# Minimum direct gap, ionisation energy and electron affinity across sheets that contain selenium

Calculated values of minimum direct gap, ionisation energy and electron affinity for 6 sheets that contain selenium follow. All runs used LDA in SIESTA. Geometries were relaxed with rVV10 in a preceding step.

| crystal | form | minimum direct gap (eV) | ionisation energy (eV) | electron affinity (eV) |
|---|---|---|---|---|
| Sc2Ge2Se5 | single layer | 1.088 | 6.26 | 5.21 |
| GeSnSb4Se8 | 2 layers | 0.285 | 5.45 | 5.18 |
| PbAs2Te2Se2 | 2 layers | 0.457 | 5.11 | 4.71 |
| Bi4Se3S3 | single layer | 1.089 | 5.65 | 4.67 |
| SnSe | 2 layers | 1.008 | 4.72 | 3.86 |
| Ge2SeS | single layer | 1.405 | 5.02 | 3.62 |

The ionisation energy ranges from 4.72 eV for SnSe to 6.26 eV for Sc2Ge2Se5. Where the ionisation energy is higher, the electron affinity is mostly larger as well. One exception: Bi4Se3S3 has a higher ionisation energy than GeSnSb4Se8 (5.65 eV against 5.45 eV), while its electron affinity is smaller (4.67 eV against 5.18 eV).